This table contains density of states near the Fermi level, lattice parameter a, formation energy and density of 10 crystals of space group P-6m2 that contain nitrogen, computed at the r2SCAN+rVV10 level with VASP.

| crystal | DOS within 0.2 eV of the Fermi level (states/eV per atom) | a (Å) | formation energy (eV/atom) | density (g/cm³) |
|---|---|---|---|---|
| ScV2BrN2 | 0.7 | 3.10 | -1.142 | 5.438 |
| ZrVN2 | 0.5 | 2.97 | -1.493 | 6.907 |
| Al2B2SbN3 | 0.4 | 3.70 | 2.088 | 3.519 |
| TaW2N3 | 0.4 | 2.88 | -0.631 | 15.815 |
| ZrCrN2 | 0.3 | 3.06 | -1.094 | 6.664 |
| ZrTiN2 | 0.3 | 3.06 | -1.914 | 6.447 |
| ZrHfN2 | 0.3 | 3.15 | -2.041 | 10.536 |
| ZnSnN2 | 0.2 | 3.43 | 0.644 | 6.030 |
| Al2IN | 0.2 | 3.20 | -0.344 | 3.917 |
| Ga2IN | 0.2 | 3.27 | -0.029 | 5.423 |

The largest lattice parameter a in the table is found for Al2B2SbN3 (3.70 Å), the smallest for TaW2N3 (2.88 Å). In general, the density is lower where the lattice parameter a is larger. An exception is seen for ZrHfN2 and ZrTiN2: ZrHfN2 has the larger lattice parameter a of the two (3.15 Å against 3.06 Å), yet its density is higher (10.536 g/cm³ against 6.447 g/cm³). A further exception is given by ZnSnN2 and Al2IN: the lattice parameter a of ZnSnN2 is larger (3.43 Å against 3.20 Å), yet its density is higher (6.030 g/cm³ against 3.917 g/cm³).